Calculations with PBEsol in Quantum ESPRESSO yield the lattice parameter a and density for 7 crystals of space group Cccm. These values make up the table.

```
crystal     a (Å)  density (g/cm³)
HfCoNiSi2  5.2006            8.953
Al4CuAu    5.0352            6.454
YSc2InN4   6.5154            5.888
SrIn2Se4   6.7266            5.277
SrGa2Se4   6.2363            4.944
CuS        4.8312            4.567
BeS2       5.3712            1.966
```

No clear trend links the lattice parameter a to the density here. At 8.953 g/cm³, the density of HfCoNiSi2 is the highest in the table. At the other end stands BeS2, with 1.966 g/cm³.